Entries: 7 films that contain nitrogen. Columns: work function and surface energy, as calculated with r2SCAN in the unnamed plane-wave code.

```
crystal         crystal structure    film  work function (eV)  surface energy (J/m²)
Y4HfN5(110)                  I4/m  21.3 Å                 1.8                   1.85
HfTiNbN3(010)                Imm2   6.5 Å                 2.4                   1.56
HfTi4N4(001)                 I4/m   4.2 Å                 2.7                   1.62
ZrHf2TiN4(010)               C2/m   6.3 Å                 3.2                   2.90
Ti2N(001)                  rutile   4.6 Å                 3.4                   2.83
NbW2CN2(100)                   C2   9.1 Å                 3.5                   3.21
GaInN2(010)                  R-3m   6.4 Å                 4.8                   1.51
```

Of all entries, NbW2CN2(100) has the highest surface energy at 3.21 J/m², while GaInN2(010) has the lowest at 1.51 J/m². The surface energy and the work function show no clear relation in this table.